### Crystals of space group P-62m: formation energy, density and volume per atom

We start from a table of 11 crystals of space group P-62m. For each one it gives the formation energy, density and volume per atom, as calculated with r2SCAN in VASP.

```
crystal      formation energy (eV/atom)  density (g/cm³)  volume per atom (Å³)
Na5Mg                             0.067              1.2                  33.4
K5AgS3                           -0.977              2.3                  32.7
Mg4AsBr3Cl2                      -1.545              3.0                  26.4
Y3CoO6                           -3.005              4.2                  16.8
Ti5Nb                             0.059              5.2                  17.5
K3Ta3B2O12                       -2.895              5.5                  13.2
Ni2Ge                            -0.276              9.0                  11.7
GaAg2                            -0.014              9.4                  16.7
TaNb5N6                          -1.344              9.5                  10.7
Pd2Ge                            -0.527             10.5                  15.1
NiIrSi                           -0.526             12.7                  12.2
```

On the whole, the density decreases as the volume per atom increases. Check Pd2Ge and Ni2Ge for yourself. Pd2Ge has the larger volume per atom (15.1 Å³, against 11.7 Å³ for Ni2Ge), yet its density (10.5 g/cm³) is higher than that of Ni2Ge (9.0 g/cm³). Although Pd2Ge has the larger volume per atom, it is the denser of the two. The reason is that its atoms are heavier on average: 95.2 u against 63.3 u for Ni2Ge. The volume per atom is 16.8 Å³ for Y3CoO6 and 16.7 Å³ for GaAg2, nearly the same. The density, however, is 4.2 g/cm³ for the first and 9.4 g/cm³ for the second.